Crystals of three elements: minimum direct gap and Young's modulus

The table below lists the minimum direct gap and Young's modulus of 9 crystals of three elements, calculated with PBEsol in Quantum ESPRESSO.

| crystal | structure | minimum direct gap (eV) | Young's modulus (GPa) |
|---|---|---|---|
| AlGaO3 | R3c | 3.99 | 313.0 |
| ZnMoN2 | P6_3/mmc | 1.55 | 301.3 |
| YNbO4 | Cmmm | 2.47 | 202.8 |
| Zn2BeS3 | P3m1 | 2.74 | 103.9 |
| YCuO2 | P6_3/mmc | 2.74 | 95.6 |
| GaIn2P3 | P3m1 | 0.53 | 93.8 |
| YInN2 | P-4m2 | 1.45 | 91.5 |
| Pb2SeS | P-3m1 | 1.10 | 79.8 |
| CaCdF4 | Cmmm | 4.45 | 59.6 |

Among these crystals, the highest Young's modulus belongs to AlGaO3, at 313.0 GPa, and the lowest to CaCdF4, at 59.6 GPa. In this set of crystals, the Young's modulus does not follow the minimum direct gap in any clear way.